### Lattice parameter c, volume per atom, density of states near the Fermi level and Fermi velocity of crystals of space group P2/m

Using SIESTA with LDA, the lattice parameter c, volume per atom, density of states near the Fermi level and Fermi velocity were calculated for 8 crystals of space group P2/m. The table below shows what came out.

| crystal | c (Å) | volume per atom (Å³) | DOS within 0.2 eV of the Fermi level (states/eV per atom) | mean Fermi velocity (×10⁵ m/s) |
|---|---|---|---|---|
| Fe2NiIr | 4.33 | 11.3 | 1.408 | 2.5 |
| Ti3W | 5.28 | 15.7 | 1.407 | 2.4 |
| CoNi2Cu | 4.26 | 10.2 | 1.313 | 2.4 |
| WMo3 | 5.18 | 15.2 | 0.571 | 7.3 |
| W3Mo | 5.19 | 15.4 | 0.496 | 7.6 |
| Al2CuPt | 4.76 | 13.6 | 0.312 | 7.6 |
| Al2CuAg | 4.79 | 14.4 | 0.310 | 8.9 |
| Al2CuAu | 4.72 | 14.5 | 0.303 | 9.1 |

On average, the Fermi velocity is 8.5 ×10⁵ m/s for the 3 crystals that contain aluminium and 4.4 ×10⁵ m/s for all the others. As a rule, crystals with a higher density of states near the Fermi level have a lower Fermi velocity, though the rule does not hold in every case. Fe2NiIr does not follow this pattern. Its density of states near the Fermi level of 1.408 states/eV per atom is higher than the 1.313 states/eV per atom of CoNi2Cu, yet its Fermi velocity, 2.5 ×10⁵ m/s, is higher than that of CoNi2Cu (2.4 ×10⁵ m/s).